### Data set on crystals that contain oxygen: mean nearest-neighbour distance, density and band gap

This section reports the mean nearest-neighbour distance, density and band gap of 10 crystals that contain oxygen. The values were calculated with Quantum ESPRESSO, using PBEsol. No statement on the synthesis of these crystals is implied by the calculations, and a number of them are hypothetical.

| crystal | mean nearest-neighbour distance (Å) | density (g/cm³) | band gap (eV) |
|---|---|---|---|
| Sn2Pb4Bi2O13 (Imm2) | 2.14 | 8.9 | 0.91 |
| TaNbO4 (Cmmm) | 2.01 | 8.0 | 0.00 |
| Zr2TaNbO8 (P-4m2) | 2.06 | 7.6 | 0.00 |
| CaNb2PbO6 (Amm2) | 2.13 | 6.9 | 0.00 |
| ScTaO4 (I4_1md) | 1.97 | 6.9 | 3.26 |
| Nb3RuO8 (R-3) | 2.03 | 6.8 | 0.00 |
| NaLiTa2O6 (Fm-3m) | 2.13 | 6.6 | 2.31 |
| ScIn2Cu3O6 (P-3m1) | 1.90 | 5.9 | 0.56 |
| LiMnPO4 (P-42c) | 1.69 | 3.0 | 2.02 |
| CaSO4 (F-43m) | 1.60 | 1.5 | 5.16 |

In general, the mean nearest-neighbour distance is larger where the density is higher. Compare TaNbO4 and NaLiTa2O6: the density is higher for TaNbO4 (8.0 g/cm³ against 6.6 g/cm³), whereas the mean nearest-neighbour distance of TaNbO4 is smaller (2.01 Å against 2.13 Å). This does not follow the tendency. Of the crystals listed, Sn2Pb4Bi2O13 has the largest mean nearest-neighbour distance, 2.14 Å, and CaSO4 has the smallest mean nearest-neighbour distance, 1.60 Å.